Table: density and mean nearest-neighbour distance for crystals that contain tantalum

The table lists density and mean nearest-neighbour distance for 13 crystals that contain tantalum, calculated with PBE in VASP 6.6.1. The calculations do not produce the mean atomic mass. The formula determines it.

| crystal | structure | density (g/cm³) | mean nearest-neighbour distance (Å) | mean atomic mass (u) |
|---|---|---|---|---|
| TaW6 | I4/mmm | 18.560 | 2.76 | 183.4 |
| Ta8N5 | Cmmm | 15.254 | 2.18 | 116.7 |
| TaMo | P4/mmm | 13.579 | 2.79 | 138.4 |
| Hf2TaC3 | Immm | 13.200 | 2.28 | 95.7 |
| TaCr2 | cubic Laves | 11.379 | 2.59 | 95.0 |
| Ta4CoNi3Si4 | Pm | 10.986 | 2.41 | 89.3 |
| Zr4HfTaNbN7 | Cm | 9.312 | 2.24 | 65.4 |
| LuTaO4 | I4_1md | 8.841 | 2.01 | 70.0 |
| TiTaAlCo | Pmmm | 8.794 | 2.69 | 78.7 |
| TaNbSi2 | Pmm2 | 8.523 | 2.67 | 82.5 |
| TaInN2F2 | P-4m2 | 8.381 | 2.10 | 60.3 |
| Ba2TaFeO6 | Fm-3m | 7.362 | 2.20 | 60.7 |
| Na2TaNbO6 | C2/c | 4.937 | 2.05 | 41.6 |

A larger mean nearest-neighbour distance mostly goes with a higher mean atomic mass. Not every pair follows the rule. The mean nearest-neighbour distance of TiTaAlCo is larger than that of Ta8N5, 2.69 Å against 2.18 Å, yet its mean atomic mass, 78.7 u, is lower than that of Ta8N5, 116.7 u. Of all entries, LuTaO4 shows the smallest mean nearest-neighbour distance, 2.01 Å, and TaMo the largest mean nearest-neighbour distance, 2.79 Å.